## Crystals that contain sulfur and their calculated basal-plane lattice thermal conductivity at 300 K, formation energy, density and volume per atom

For 13 crystals that contain sulfur, I calculated the basal-plane lattice thermal conductivity at 300 K, formation energy, density and volume per atom with PET-MAD-S 1.6, using UPET. The values are collected below.

| crystal | basal-plane lattice thermal conductivity at 300 K (W/(m K)) | formation energy (eV/atom) | density (g/cm³) | volume per atom (Å³) |
|---|---|---|---|---|
| Mg3SeS2 (I-4m2) | 21.20 | −1.6031 | 2.503 | 23.879 |
| ZnBeS2 (P3m1) | 31.50 | −1.0919 | 3.381 | 17.006 |
| ZnS (P6_3mc) | 36.03 | −1.0240 | 4.130 | 19.590 |
| Zn6SeS5 (P3m1) | 19.12 | −0.9908 | 4.349 | 20.095 |
| Cd6SeS5 (P3m1) | 5.78 | −0.8142 | 4.883 | 25.898 |
| ZnCd2SeS2 (I-4m2) | 6.40 | −0.8447 | 4.931 | 24.317 |
| LaSF (P4/nmm) | 5.09 | −3.5024 | 5.499 | 19.121 |
| Cu2HgSnS4 (I-42m) | 2.01 | −0.4094 | 5.588 | 21.346 |
| Cd2HgS3 (I-4m2) | 1.41 | −0.6262 | 5.629 | 25.647 |
| BeHgS2 (P3m1) | 4.01 | −0.6017 | 5.794 | 19.612 |
| CdHgS2 (P3m1) | 1.72 | −0.5279 | 6.075 | 25.770 |
| MgHg4S5 (I-4m2) | 1.35 | −0.5132 | 6.450 | 25.410 |
| LuCuS2 (P3m1) | 5.74 | −1.5875 | 6.492 | 19.353 |

The highest basal-plane lattice thermal conductivity at 300 K in the table belongs to ZnS (36.03 W/(m K)), and the lowest to MgHg4S5 (1.35 W/(m K)). On the whole, the basal-plane lattice thermal conductivity at 300 K runs against the density: where the density is higher, the basal-plane lattice thermal conductivity at 300 K is usually lower. An exception is LuCuS2: its density (6.492 g/cm³) is higher than that of Cd2HgS3 (5.629 g/cm³), yet its basal-plane lattice thermal conductivity at 300 K (5.74 W/(m K)) is higher than that of Cd2HgS3 (1.41 W/(m K)). The 4 crystals that contain zinc have a mean basal-plane lattice thermal conductivity at 300 K of 23.26 W/(m K), against 5.37 W/(m K) for the others.